The rows hold 9 crystals with the Heusler structure. Their density and mean nearest-neighbour distance are calculated values, obtained with CHGNet 0.3.0 in the chgnet package. The mean atomic mass was not computed. It is read off the chemical formula.

```
crystal  density (g/cm³)  mean atomic mass (u)  mean nearest-neighbour distance (Å)
MnGaCo2             8.60                 60.63                                2.477
ScInAg2             7.92                 93.88                                2.947
LiGa2Ni             6.54                 51.27                                2.567
Y2CuAu              8.11                109.58                                3.078
MnGaPt2            14.16                128.71                                2.697
LiGa2Pt             9.64                 85.37                                2.674
VMn2Si              6.90                 47.23                                2.454
LiGa2Pd             7.03                 63.20                                2.687
RbTl2Bi             8.10                175.80                                3.604
```

No crystal in the table exceeds RbTl2Bi in mean nearest-neighbour distance, at 3.604 Å. None falls below VMn2Si, at 2.454 Å. Mean nearest-neighbour distance and mean atomic mass go together, as a rule. A larger mean nearest-neighbour distance mostly comes with a higher mean atomic mass. ScInAg2 breaks the tendency. With 2.947 Å, its mean nearest-neighbour distance is larger than the 2.697 Å of MnGaPt2. Its mean atomic mass of 93.88 u is lower than the 128.71 u of MnGaPt2. Compare MnGaPt2 (mean nearest-neighbour distance 2.697 Å, mean atomic mass 128.71 u) with LiGa2Pd (mean nearest-neighbour distance 2.687 Å, mean atomic mass 63.20 u). The mean nearest-neighbour distance is nearly equal, the mean atomic mass is not.